The table lists the band gap and density of 11 crystals of space group Cm that contain selenium, calculated with r2SCAN in GPAW.

```
crystal       band gap (eV)  density (g/cm³)
Zn5SeS4               2.470            4.435
Tl3AsSeS2             1.226            6.945
ZnPb3Se2S2            1.219            5.964
Cd4TeSe3              0.822            5.595
CdCu2SiTe3Se          0.657            5.721
LiPSe2                0.373            3.919
HfPt2TeSe3S2          0.000            7.636
CdCu2SnTeSe3          0.000            5.787
CdCu2SiSeO3           0.000            5.843
Sn2Sb2Se5             0.000            5.623
Cd6TeSeS4             0.000            6.343
```

Splitting the table, the 5 crystals that contain sulfur give a mean band gap of 0.983 eV and the others a mean of 0.309 eV. Knowing the band gap of a crystal here says little about its density.